**Computed band gap and effective hole mass across crystals that contain sulfur**

Calculations with GLLB-SC in GPAW give the band gap and effective hole mass shown here. The set holds 8 crystals that contain sulfur. The structures were relaxed beforehand with r2SCAN+D3(BJ), a different method. Mean atomic mass needs no calculation. The formula alone gives it.

```json
[
  {"crystal": "HfPtSe2S2 (Pm)", "band gap (eV)": 1.0, "hole mass (mₑ)": 1.0, "mean atomic mass (u)": 99.27},
  {"crystal": "Hf2Se3S (Pm)", "band gap (eV)": 1.3, "hole mass (mₑ)": 0.3, "mean atomic mass (u)": 104.33},
  {"crystal": "W2TeSe2S (Cm)", "band gap (eV)": 1.3, "hole mass (mₑ)": 1.0, "mean atomic mass (u)": 114.21},
  {"crystal": "W3SeS5 (Cm)", "band gap (eV)": 1.6, "hole mass (mₑ)": 0.7, "mean atomic mass (u)": 87.87},
  {"crystal": "Bi2S3 (C2/m)", "band gap (eV)": 1.7, "hole mass (mₑ)": 1.6, "mean atomic mass (u)": 102.83},
  {"crystal": "BiSbS3 (Cm)", "band gap (eV)": 1.8, "hole mass (mₑ)": 1.1, "mean atomic mass (u)": 85.38},
  {"crystal": "Ga2SeS (P6_3mc)", "band gap (eV)": 2.3, "hole mass (mₑ)": 0.4, "mean atomic mass (u)": 62.62},
  {"crystal": "NbS2Cl2 (C2/m)", "band gap (eV)": 2.4, "hole mass (mₑ)": 2.2, "mean atomic mass (u)": 45.59}
]
```

Crystals with a larger band gap mostly have a lower mean atomic mass. The trend is not strict. One exception is Hf2Se3S compared with HfPtSe2S2. The band gap of Hf2Se3S is larger (1.3 eV against 1.0 eV). Its mean atomic mass, 104.33 u, is still higher than the 99.27 u of HfPtSe2S2. Of the crystals listed, 5 contain selenium. On average their band gap is 1.5 eV, against 2.0 eV for the rest. The largest band gap belongs to NbS2Cl2 (2.4 eV). The smallest band gap belongs to HfPtSe2S2 (1.0 eV).